This table covers 7 crystals that contain carbon. For each crystal it gives density, transverse speed of sound, maximum zone-centre phonon frequency without LO shift and mean nearest-neighbour distance, as calculated with PET-OMat-S in UPET.

| crystal | structure | density (g/cm³) | transverse speed of sound (km/s) | max. phonon at Γ, no LO shift (cm⁻¹) | mean nearest-neighbour distance (Å) |
|---|---|---|---|---|---|
| Hf2TaNbCN3 | P4mm | 12.4 | 3.385 | 609.8 | 2.190 |
| Ta3NbC2 | P3m1 | 13.0 | 2.871 | 632.4 | 2.194 |
| Nb5C2N3 | C2/m | 7.8 | 4.189 | 648.2 | 2.191 |
| Sc2Co3Ru3C2 | P-4m2 | 8.0 | 3.745 | 689.9 | 2.123 |
| TaCr3CN3 | P3m1 | 9.0 | 4.520 | 702.8 | 2.065 |
| Al2CO | R-3m | 3.4 | 5.954 | 734.9 | 1.969 |
| Si5Ge3Sn3C5 | R3m | 4.8 | 3.601 | 747.0 | 2.092 |

Of the crystals in the table, Al2CO has the highest transverse speed of sound, at 5.954 km/s. The lowest transverse speed of sound belongs to Ta3NbC2, at 2.871 km/s. Where the mean nearest-neighbour distance is larger, the transverse speed of sound is usually lower. One exception is Nb5C2N3. Its mean nearest-neighbour distance of 2.191 Å exceeds the 2.092 Å of Si5Ge3Sn3C5. Its transverse speed of sound, 4.189 km/s, is nevertheless higher than the 3.601 km/s of Si5Ge3Sn3C5. In the table, 3 crystals contain niobium. Their mean transverse speed of sound is 3.482 km/s, against 4.455 km/s for the rest. The mean nearest-neighbour distance hardly separates Ta3NbC2 (2.194 Å) from Nb5C2N3 (2.191 Å). The transverse speed of sound does, at 2.871 km/s against 4.189 km/s.